Table of formation energy, elastic constant C11 and Young's modulus for crystals that contain lanthanum

Here we look at 7 crystals that contain lanthanum. Their formation energy, elastic constant C11 and Young's modulus were calculated in VASP 6.6.1 with PBEsol, and the table below shows the results.

```
crystal     structure  formation energy (eV/atom)  C11 (GPa)  Young's modulus (GPa)
KLaSn2O6       P4/mmm                      -2.237     293.56                    222
LaPd5          P6/mmm                      -0.550     217.99                    145
LaPd3      Cu3Au type                      -0.787     193.53                    141
LaScIn2O6       P-6m2                      -2.344     189.44                     68
NaLaS2           R-3m                      -1.860      94.83                     62
La2Br3F3          P-6                      -3.115      80.01                     39
LiLa        CsCl type                       0.177      25.18                     27
```

Of all the crystals here, LiLa has the highest formation energy (0.177 eV/atom), while La2Br3F3 has the lowest (-3.115 eV/atom). Knowing the formation energy of a crystal here tells you little about its Young's modulus, since the two show no clear connection.